### Overview of minimum direct gap, density and mean nearest-neighbour distance in crystals that contain copper

The values below are minimum direct gap, density and mean nearest-neighbour distance of 14 crystals that contain copper, computed with WC as implemented in SIESTA. Values of mean atomic mass follow from each formula and are not outputs of the calculations.

| crystal | minimum direct gap (eV) | density (g/cm³) | mean nearest-neighbour distance (Å) | mean atomic mass (u) |
|---|---|---|---|---|
| Ga3CuP2Te2 (P-4m2) | 0.3 | 5.1 | 2.456 | 73.7 |
| VCu3Se4 (P-43m) | 1.2 | 5.5 | 2.380 | 69.7 |
| NaLiCu2Te2 (P-3m1) | 1.0 | 5.5 | 2.753 | 68.7 |
| TiCu2HgS4 (I-42m) | 0.6 | 5.3 | 2.320 | 63.0 |
| Cu2S (Pn-3m) | 1.5 | 4.5 | 2.121 | 53.1 |
| K2CuAuO4 (Amm2) | 0.9 | 4.5 | 2.073 | 50.3 |
| GaInCu2O4 (P-3m1) | 0.9 | 6.2 | 1.908 | 47.0 |
| LiCu7O4 (P2/m) | 0.9 | 5.7 | 1.816 | 43.0 |
| Na2CuCl3 (P-3m1) | 1.9 | 3.0 | 2.672 | 36.0 |
| ScCuNF (P3m1) | 1.4 | 4.1 | 1.950 | 35.4 |
| CuScO2 (R-3m) | 2.3 | 4.7 | 1.895 | 35.1 |
| ScAlCu2O4 (P-3m1) | 2.3 | 4.8 | 1.887 | 32.9 |
| MgCu2O4 (I4_1/a) | 0.6 | 5.3 | 1.889 | 30.8 |
| CuCSN (R3m) | 2.8 | 3.0 | 1.486 | 30.4 |

Crystals with a higher mean atomic mass mostly have a larger mean nearest-neighbour distance as well, though not without exception. Compare Cu2S and Na2CuCl3: the mean atomic mass is 53.1 u for Cu2S and 36.0 u for Na2CuCl3, yet the mean nearest-neighbour distance of Cu2S, 2.121 Å, is smaller than that of Na2CuCl3, 2.672 Å. Na2CuCl3 and ScCuNF have nearly the same mean atomic mass, 36.0 u and 35.4 u, but clearly different mean nearest-neighbour distance: 2.672 Å against 1.950 Å.